### Calculated mean nearest-neighbour distance and lattice parameter b of crystals of space group Imma

The mean nearest-neighbour distance and lattice parameter b given here for 9 crystals of space group Imma are calculated values, obtained with PBE+D3(BJ) in VASP.

| crystal | mean nearest-neighbour distance (Å) | b (Å) |
|---|---|---|
| SbI4 | 3.01 | 8.5354 |
| CuSnO2 | 2.03 | 5.4728 |
| LaYI2O2 | 2.64 | 5.7059 |
| ZnSnO2 | 2.08 | 5.5849 |
| In2PTe | 2.78 | 7.1136 |
| Bi2BrClO2 | 2.60 | 5.5473 |
| MgSnO2 | 2.06 | 5.5777 |
| CdSnO2 | 2.22 | 5.8515 |
| SnS2 | 2.52 | 8.5151 |

The mean nearest-neighbour distance ranges from 2.03 Å for CuSnO2 to 3.01 Å for SbI4. A larger lattice parameter b is in general accompanied by a larger mean nearest-neighbour distance.

An exception is formed by ZnSnO2 and Bi2BrClO2: ZnSnO2 has the larger lattice parameter b (5.5849 Å against 5.5473 Å), yet its mean nearest-neighbour distance is smaller (2.08 Å against 2.60 Å). A similar exception is presented by SnS2 in comparison with LaYI2O2. Although a larger lattice parameter b is computed for SnS2 (8.5151 Å, against 5.7059 Å for LaYI2O2), a mean nearest-neighbour distance of 2.52 Å is obtained, which is smaller than the value of 2.64 Å for LaYI2O2. Bi2BrClO2 and MgSnO2 are nearly alike in lattice parameter b (5.5473 Å and 5.5777 Å) yet differ clearly in mean nearest-neighbour distance (2.60 Å and 2.06 Å).